### Density, maximum zone-centre phonon frequency without LO shift, volume per atom and formation energy of crystals of space group Fm-3m

Table of density, maximum zone-centre phonon frequency without LO shift, volume per atom and formation energy, calculated with PET-MAD-S 1.6 in UPET 0.3.1, covering 10 crystals of space group Fm-3m.

| crystal | density (g/cm³) | max. phonon at Γ, no LO shift (cm⁻¹) | volume per atom (Å³) | formation energy (eV/atom) |
|---|---|---|---|---|
| Nb3W | 10.9 | 194 | 17.56 | -0.012 |
| Tl6I3N | 6.5 | 120 | 41.60 | -0.100 |
| Li3Au | 5.9 | 384 | 15.32 | -0.392 |
| BaSrGe6 | 5.9 | 176 | 23.40 | -0.019 |
| YPb2PS6 | 5.4 | 423 | 22.49 | -0.570 |
| CdCu6Cl8 | 4.9 | 252 | 17.74 | -0.602 |
| Cs2CdPbI6 | 4.8 | 131 | 46.38 | -1.302 |
| Na2TlWF6 | 4.6 | 467 | 19.61 | -2.071 |
| K3Sb | 2.7 | 119 | 37.42 | -0.560 |
| CaSiF6 | 2.5 | 712 | 15.26 | -3.773 |

Range of volume per atom: from 15.26 Å³ for CaSiF6 up to 46.38 Å³ for Cs2CdPbI6. On the whole, crystals with a higher maximum zone-centre phonon frequency without LO shift have a smaller volume per atom, though not without exception. Against the trend, YPb2PS6 has a volume per atom of 22.49 Å³, larger than the 17.56 Å³ of Nb3W, even though its maximum zone-centre phonon frequency without LO shift of 423 cm⁻¹ is higher than the 194 cm⁻¹ of Nb3W.